### A table of density and volume per atom for crystals of three elements

We report the density and volume per atom of 14 crystals of three elements, calculated at the PET-OMat-S level with UPET. Mean atomic masses are taken from the chemical formulas rather than from the calculations.

| crystal | density (g/cm³) | volume per atom (Å³) | mean atomic mass (u) |
|---|---|---|---|
| HfRuP (P-62m) | 11.419 | 15.05 | 104 |
| CoNi4Pd5 (P-6m2) | 10.295 | 13.32 | 83 |
| HoRu2Sn2 (I4/mmm) | 9.300 | 21.59 | 121 |
| InCo2Ge (Heusler) | 9.080 | 13.96 | 76 |
| InNi2Sb (Immm) | 9.006 | 16.32 | 88 |
| AlCo2Rh (Pmmm) | 8.321 | 12.36 | 62 |
| Fe3Co2Ni (P-3m1) | 8.311 | 11.46 | 57 |
| YAg2P2 (I4/mmm) | 6.439 | 18.91 | 73 |
| In2HgTe4 (I-42m) | 6.007 | 37.15 | 134 |
| CrCuSe2 (R3m) | 5.879 | 19.31 | 68 |
| SiGeO4 (Pmn2_1) | 5.132 | 8.88 | 27 |
| SrTiO3 (Amm2) | 4.932 | 12.35 | 37 |
| RbGeI3 (cubic perovskite) | 4.191 | 42.69 | 108 |
| RbB2C6 (Amm2) | 2.209 | 14.96 | 20 |

RbGeI3 shows the largest volume per atom in the table, at 42.69 Å³, while SiGeO4 shows the smallest, at 8.88 Å³. Crystals with a larger volume per atom tend to have a higher mean atomic mass as well.

Compare CrCuSe2 and HfRuP: the volume per atom is larger for CrCuSe2 (19.31 Å³ against 15.05 Å³), while the mean atomic mass of CrCuSe2 is lower (68 u against 104 u). We see the same departure for RbB2C6 compared with AlCo2Rh. The volume per atom is larger for RbB2C6 (14.96 Å³ against 12.36 Å³), yet the mean atomic mass is lower for RbB2C6 (20 u against 62 u). HfRuP and RbB2C6 are close in volume per atom (15.05 Å³, 14.96 Å³) yet far apart in mean atomic mass (104 u, 20 u).